### Calculated density, maximum zone-centre phonon frequency without LO shift and shear modulus for crystals of three elements

Here we have 8 crystals of three elements, and the table gives their density, maximum zone-centre phonon frequency without LO shift and shear modulus as we calculate them with MACE-MPA-0 in MACE 0.3.16. Unlike the other columns, the mean atomic mass follows from the formula rather than from the calculations.

| crystal | density (g/cm³) | max. phonon at Γ, no LO shift (cm⁻¹) | shear modulus (GPa) | mean atomic mass (u) |
|---|---|---|---|---|
| CdPbTe2 (C2/m) | 7.463 | 102.3 | 18 | 143.70 |
| Ga3In2Sb5 (R3m) | 5.385 | 194.6 | 21 | 104.76 |
| Hf3Bi2S3 (P-62m) | 9.145 | 276.9 | 30 | 131.20 |
| ZrSn3S8 (R-3m) | 4.032 | 318.8 | 22 | 58.65 |
| Si5Sn2C (Cm) | 4.002 | 538.1 | 20 | 48.73 |
| ZrV3N4 (Pm-3m) | 6.401 | 579.3 | 90 | 37.51 |
| Si3GeC2 (Imm2) | 3.769 | 587.9 | 69 | 30.15 |
| GaB6As (C2) | 4.032 | 860.2 | 33 | 26.19 |

GaB6As has the highest maximum zone-centre phonon frequency without LO shift in the table, 860.2 cm⁻¹, and CdPbTe2 has the lowest, 102.3 cm⁻¹. Maximum zone-centre phonon frequency without LO shift and mean atomic mass tend to pull in opposite directions here: a higher maximum zone-centre phonon frequency without LO shift usually comes with a lower mean atomic mass. Take Hf3Bi2S3 and Ga3In2Sb5. The maximum zone-centre phonon frequency without LO shift of Hf3Bi2S3 is higher, 276.9 cm⁻¹ against 194.6 cm⁻¹, but its mean atomic mass, 131.20 u, is higher than that of Ga3In2Sb5, 104.76 u.